## Calculated distance to the site's neighbours, change in volume per atom and maximum gap near the Fermi level of point defects in crystals that contain silicon

Using CP2K with optB88-vdW, distance to the site's neighbours, change in volume per atom and maximum gap near the Fermi level were computed for 7 point defects in crystals that contain silicon, and these values make up the table below.

```
crystal  crystal structure                                        defect  mean distance to neighbours (Å)  change in volume (%)  max. gap near the Fermi level (eV)
Si7Ge3                Imm2                                      6.67% As                             2.49                 -0.16                                0.63
Si11Sn                  Cm                                      4.55% Ga                             2.43                  0.70                                0.41
Si5Ge                 C2/m                    Sn-doped, cell of 24 atoms                             2.55                  2.11                                0.71
SiC                   Imm2  25% N, −3% biaxial strain in the (110) plane                             1.87                 -0.52                                1.54
Si2Ge                   Pm                    Sb-doped, cell of 24 atoms                             2.62                  2.73                                0.45
SiSn3C4              P-43m                     P-doped, cell of 32 atoms                             2.44                  3.58                                1.36
SiGe2                 C2/m                     B-doped, cell of 24 atoms                             2.16                 -4.13                                0.35
```

At the top of the range stands P-doped SiSn3C4, with a change in volume per atom of 3.58 %. At the bottom stands B-doped SiGe2, with -4.13 %. Distance to the site's neighbours and change in volume per atom tend to move together here, a larger distance to the site's neighbours mostly coming with a larger change in volume per atom. Compare Sn-doped Si5Ge with P-doped SiSn3C4. With 2.55 Å against 2.44 Å, Sn-doped Si5Ge has the larger distance to the site's neighbours, and still its change in volume per atom is smaller: 2.11 % against 3.58 %.